This table gives calculated values of the band gaps for 13 crystals of space group P6_3mc. The calculations were carried out with r2SCAN in Quantum ESPRESSO 7.5. Structural relaxation was done separately, with PBE, before the properties were calculated. While the other quantities were calculated, the mean atomic mass is obtained simply from the formula.

| crystal | mean atomic mass (u) | band gap (eV) |
|---|---|---|
| La7Ni3 | 114.8 | 0.0 |
| HfC | 95.3 | 1.0 |
| WMo3N4 | 66.0 | 0.0 |
| WSiC2 | 59.0 | 0.0 |
| TaSiC2 | 58.3 | 0.0 |
| MgCd2S3 | 57.6 | 1.9 |
| ZnS | 48.7 | 2.5 |
| NbSiC2 | 36.3 | 0.0 |
| ZrSiC2 | 35.8 | 1.1 |
| MgZn2O3 | 33.8 | 1.8 |
| Li2SO | 15.5 | 0.4 |
| PH4F | 9.0 | 6.0 |
| H4NF | 6.2 | 6.5 |

Grouping the table shows a difference in band gap: a mean of 0.4 eV for the 5 crystals that contain carbon, and 2.4 eV for the rest. Crystals with a higher mean atomic mass tend to have a smaller band gap, although the relation is not strict. The comparison of HfC with NbSiC2 runs against this pattern. Although HfC has a higher mean atomic mass (95.3 u versus 36.3 u), its band gap of 1.0 eV is larger than that of NbSiC2 (0.0 eV).